Crystals of three elements and their calculated formation energy, volume per atom and density

Below are calculated values of the formation energy, volume per atom and density for 10 crystals of three elements, obtained with r2SCAN in the unnamed plane-wave code. The column of mean atomic masses is derived from the formulas, not from the calculations.

```
crystal,formation energy (eV/atom),volume per atom (Å³),mean atomic mass (u),density (g/cm³)
Ni4Si3Sn (R3),-0.1797,12.51,55,7.3
GeSnS4 (P-42_1m),-0.1831,21.86,53,4.0
K2PtC2 (P-3m1),-0.2269,23.73,59,4.2
Ge2Sb2O (Cmc2_1),-0.2716,25.76,81,5.2
Zn4TeSe3 (Pm-3m),-0.4142,20.04,78,6.5
CaSiAs2 (I-42d),-0.7031,24.14,55,3.7
GaAlN2 (Pmn2_1),-1.1396,10.89,31,4.8
Sn2As2O7 (Fd-3m),-1.1482,12.22,45,6.2
SrHgF3 (R3c),-2.7551,18.80,69,6.1
SrVO3 (cubic perovskite),-3.0258,11.33,37,5.5
```

Across the table, the volume per atom ranges from 10.89 Å³ for GaAlN2 to 25.76 Å³ for Ge2Sb2O. The volume per atom and the mean atomic mass broadly rise together: a larger volume per atom usually comes with a higher mean atomic mass. A counterexample is CaSiAs2, whose volume per atom (24.14 Å³) is larger than that of Zn4TeSe3 (20.04 Å³) but whose mean atomic mass (55 u) is lower than the value for Zn4TeSe3 (78 u).